### Mean nearest-neighbour distance and surface energy calculated for films with (001) faces that contain nickel

Here the mean nearest-neighbour distance and surface energy of 8 films with (001) faces that contain nickel are shown. Each value was calculated in LAMMPS, with EAM as the method.

```
crystal        crystal structure    film  mean nearest-neighbour distance (Å)  surface energy (J/m²)
AlNi(001)                   Pmmn  20.4 Å                               2.4350                   1.70
Al5Ni(001)                  P2/m   6.6 Å                               2.6201                   1.02
Co2Ni2Cu(001)               Immm   6.2 Å                               2.4781                   2.29
Fe4Ni(001)                I4/mmm   7.1 Å                               2.4595                   1.73
TaNi3(001)                  Pmmn   9.1 Å                               2.4827                   2.72
FeNi2(001)                  P2/m  12.1 Å                               2.4377                   1.72
ZrNi(001)                   Cmcm  10.0 Å                               2.6247                   2.03
Fe3Ni4(001)                 C2/m  17.4 Å                               2.4253                   1.93
```

The mean nearest-neighbour distance does not follow the surface energy in any clear way for the crystals listed here.